Calculated values of volume per atom and density for elemental crystals

Calculations with BLYP in the unnamed plane-wave code supply the volume per atom and density of 6 elemental crystals, and the table collects the results.

```
crystal        volume per atom (Å³)  density (g/cm³)
Rb (bcc)                       99.2              1.4
Ca (fcc)                       42.5              1.6
Na (hcp)                       37.5              1.0
Nb (fcc)                       19.4              7.9
Re (P6_3/mmc)                  15.5             19.9
Be (P6_3/mmc)                   7.9              1.9
```

Rb stands out with a volume per atom of 99.2 Å³, the largest in the table, while the volume per atom of Be, at 7.9 Å³, is the smallest. If we order the crystals by density, we see that those with a higher density mostly have a smaller volume per atom, though not in every case. Rb and Na run against this tendency. Rb has the higher density (1.4 g/cm³ against 1.0 g/cm³), while its volume per atom of 99.2 Å³ is larger than the 37.5 Å³ of Na. Comparing Rb with Na, we find that Rb is denser even though its volume per atom is larger. Its atoms are simply heavier on average, at 85 u against 23 u, and since density is the mean atomic mass over the volume per atom, this difference in mass outweighs the difference in volume.